Minimum direct gap and ionisation energy of films that contain scandium

For 11 films that contain scandium, we calculated the minimum direct gap and ionisation energy with PBEsol, using SIESTA 5.4.2. The results are collected in the table below. The geometries were taken from a preceding relaxation with PBE.

| crystal | crystal structure | film | minimum direct gap (eV) | ionisation energy (eV) |
|---|---|---|---|---|
| ScTaO4(001) | P2/c | 10.3 Å | 3.2 | 6.52 |
| Sc2TiSiO7(010) | Cm | 4.4 Å | 3.1 | 5.14 |
| MgScGaO4(11-20) | R3m | 8.3 Å | 3.1 | 5.69 |
| ScAl3O6(10-10) | P-3m1 | 5.4 Å | 3.0 | 6.55 |
| ScAl2Ga3N6(100) | – | 10 Å, Sc at the surface | 2.3 | 4.32 |
| ScGaN2(11-20) | P3m1 | 8.5 Å | 1.8 | 4.16 |
| ScZnInO4(11-20) | R3m | 5.2 Å | 1.7 | 5.31 |
| YScInN3(010) | Imm2 | 7.1 Å | 1.3 | 3.79 |
| Sc2CS(11-20) | P3m1 | 5.7 Å | 1.1 | 3.29 |
| YSc2AlN4(010) | C2/m | 8.0 Å | 0.9 | 3.16 |
| Sc3In2N5(110) | I4/mmm | 9.2 Å | 0.6 | 4.11 |

A higher ionisation energy is mostly accompanied by a larger minimum direct gap in this set, though not in every case. Compared with ScAl2Ga3N6(100), ScZnInO4(11-20) has a higher ionisation energy (5.31 eV versus 4.32 eV) but a minimum direct gap that is smaller (1.7 eV versus 2.3 eV), contrary to the general tendency. A similar ionisation energy does not imply a similar minimum direct gap, as ScGaN2(11-20) and Sc3In2N5(110) show: 4.16 eV and 4.11 eV in ionisation energy, but 1.8 eV and 0.6 eV in minimum direct gap. Taking only the 5 crystals that contain oxygen, the mean minimum direct gap comes to 2.8 eV. Over all other entries it is 1.3 eV.